For 15 crystals of space group Pm, the maximum zone-centre phonon frequency without LO shift, bulk modulus, shear modulus and mean nearest-neighbour distance below were calculated with PET-MAD-S 1.6 using UPET 0.3.1.

```
crystal      max. phonon at Γ, no LO shift (cm⁻¹)  bulk modulus (GPa)  shear modulus (GPa)  mean nearest-neighbour distance (Å)
HfTa3Si4                                   467.09               189.3                  111                                2.489
Nb3Ga3N8                                   902.88               119.3                   51                                1.927
B8PN7                                     1194.33               321.9                  312                                1.577
Ge4Te3Se                                   173.84                30.6                   22                                2.715
ZrHfPdSi                                   367.68               141.8                   43                                2.650
Al4PN3                                     733.07               158.6                   89                                1.951
LiAg5Pb2                                   274.51                59.4                   16                                2.927
Mg6TeSe3S2                                 351.34                48.2                   18                                2.526
AlIn5As4P2                                 359.91                60.6                   29                                2.545
CuAg5Sb2                                   146.74                86.1                   14                                2.894
Ti3VB4                                     733.11               181.1                  169                                2.058
Ge5C3                                      685.24               129.1                   89                                2.044
ZrSi5Ge4C2                                 874.58                91.6                   46                                2.136
ZrHfAs2P2                                  373.78               114.2                   73                                2.637
Zr4HfTi3Si8                                419.18               132.8                   92                                2.537
```

The mean nearest-neighbour distance mostly falls as the maximum zone-centre phonon frequency without LO shift rises, being smaller in crystals whose maximum zone-centre phonon frequency without LO shift is higher. ZrHfAs2P2 is an exception: its maximum zone-centre phonon frequency without LO shift is higher than that of Mg6TeSe3S2 (373.78 cm⁻¹ against 351.34 cm⁻¹), yet its mean nearest-neighbour distance is larger (2.637 Å against 2.526 Å). The mean nearest-neighbour distance is largest for LiAg5Pb2 and smallest for B8PN7, at 2.927 Å and 1.577 Å.